Arsenic-doped crystals: density of states near the Fermi level and change in volume per atom

The table below lists the density of states near the Fermi level and change in volume per atom of 9 arsenic-doped crystals, all of which were calculated with PBE+D3(BJ) in VASP.

```
crystal    crystal structure                                                                defect  DOS within 0.4 eV of the Fermi level (states/eV per atom)  change in volume (%)
TiMoSe4                P-6m2                                            As-doped, cell of 24 atoms                                                        0.5                  -0.7
PtSnSe3S                P3m1                                            As-doped, cell of 24 atoms                                                        0.2                  -1.5
PtSe2              CdI2 type  As-doped, +1.6% biaxial strain in the (0001) plane, cell of 27 atoms                                                        0.2                  -0.2
ScNbSe2S2               P3m1                                            As-doped, cell of 24 atoms                                                        0.6                  -0.6
ReMo3S8                 Pmm2                                            As-doped, cell of 24 atoms                                                        0.3                  -0.8
TaW2MoS8               P-6m2                                            As-doped, cell of 36 atoms                                                        0.2                   0.4
Hf2TeSe3                P3m1                                            As-doped, cell of 24 atoms                                                        0.2                  -1.4
Sn2TeSeS2               P3m1                                            As-doped, cell of 24 atoms                                                        0.3                  -1.1
TaMoSe3S                P3m1                                            As-doped, cell of 24 atoms                                                        0.5                  -1.0
```

At 0.4 %, the change in volume per atom of As-doped TaW2MoS8 is the largest in the table, whereas As-doped PtSnSe3S has the smallest change in volume per atom, with -1.5 %. In this table, the change in volume per atom and the density of states near the Fermi level do not seem to be related in any clear way.